Maximum atomic orbital moment and net spin moment per atom for a set of crystals that contain oxygen

For 13 crystals that contain oxygen, the maximum atomic orbital moment and net spin moment per atom were calculated with PBEsol+SOC, using VASP. The values are collected below. All structures used here come from an earlier relaxation with r2SCAN. The mean atomic mass is not a calculated result. It follows directly from the formula.

```
crystal,max. orbital moment of an atom (μB),net moment per atom (μB),mean atomic mass (u)
VPb2O4 (I4/mmm),0.01,0.138,76
InMoO4 (Cmmm),0.04,0.166,46
SrMnO2 (P4/mmm),0.03,0.000,44
TiWSi2O8 (Imm2),0.01,0.030,35
Ba2TaFeO6 (Fm-3m),0.03,0.497,61
Ta2CuO6 (P4_2/mnm),0.07,0.111,58
NaTi2O4 (Pnma),0.01,0.138,26
VO2 (P4_2/mnm),0.02,0.332,28
FeO (rock salt),0.07,1.998,36
Ti3WO8 (Immm),0.08,0.087,38
Mg2ZnNiO4 (Pm),0.20,0.249,30
CrWAsO (P4/nmm),0.03,0.000,82
MnAlCdAgO4 (I-4),0.01,0.618,46
```

In this table the net spin moment per atom and the mean atomic mass show no clear relation.